Below: effective electron mass and effective hole mass for 6 sheets that contain sulfur, as calculated with LDA in PySCF. Structures used here came from an earlier relaxation with PBE+D3(BJ).

| crystal | form | electron mass (mₑ) | hole mass (mₑ) |
|---|---|---|---|
| WMoSeS3 | 2 layers | 0.727 | 1.0 |
| Sn3Se4S2 | single layer | 0.322 | 0.7 |
| SnS2 | 2 layers | 0.352 | 0.4 |
| MoS2 | single layer | 0.460 | 0.6 |
| HfS3 | 2 layers | 0.387 | 0.5 |
| Sb2TeSeS | 2 layers | 0.117 | 0.3 |

The effective electron mass was largest for WMoSeS3 (0.727 mₑ) and smallest for Sb2TeSeS (0.117 mₑ). In most cases, a crystal with a larger effective electron mass also showed a larger effective hole mass. One case ran the other way: HfS3, with the larger effective electron mass (0.387 mₑ against 0.322 mₑ for Sn3Se4S2), had an effective hole mass of 0.5 mₑ, smaller than the 0.7 mₑ of Sn3Se4S2.